Volume per atom and density of crystals that contain hydrogen

Below you'll find volume per atom and density of 9 crystals that contain hydrogen, as calculated with PBE in VASP 6.6.1. The column for mean atomic mass doesn't depend on the calculations at all, only on the formula.

| crystal | structure | volume per atom (Å³) | mean atomic mass (u) | density (g/cm³) |
|---|---|---|---|---|
| Ba8H | Fm-3m | 55.0 | 122.18 | 3.7 |
| Tb2Y2H | P6/mmm | 40.2 | 99.34 | 4.1 |
| WHCl6 | Fm-3m | 29.2 | 49.69 | 2.8 |
| MgH2 | Cmme | 20.6 | 8.77 | 0.7 |
| Na2H3 | R-3c | 14.5 | 9.80 | 1.1 |
| Li3H | Cu3Au type | 14.3 | 5.46 | 0.6 |
| MgH2 | P-1 | 13.7 | 8.77 | 1.1 |
| AlH3 | R-3c | 8.5 | 7.50 | 1.5 |
| BeH2 | C2/c | 6.3 | 3.68 | 1.0 |

Crystals with a higher mean atomic mass mostly have a larger volume per atom as well, though not in every case. An exception shows up with Na2H3, whose mean atomic mass of 9.80 u is higher than that of MgH2 (Cmme) (8.77 u). Its volume per atom, 14.5 Å³, is nonetheless smaller than the 20.6 Å³ of MgH2 (Cmme). Of all entries, Ba8H shows the largest volume per atom, 55.0 Å³, and BeH2 the smallest, 6.3 Å³.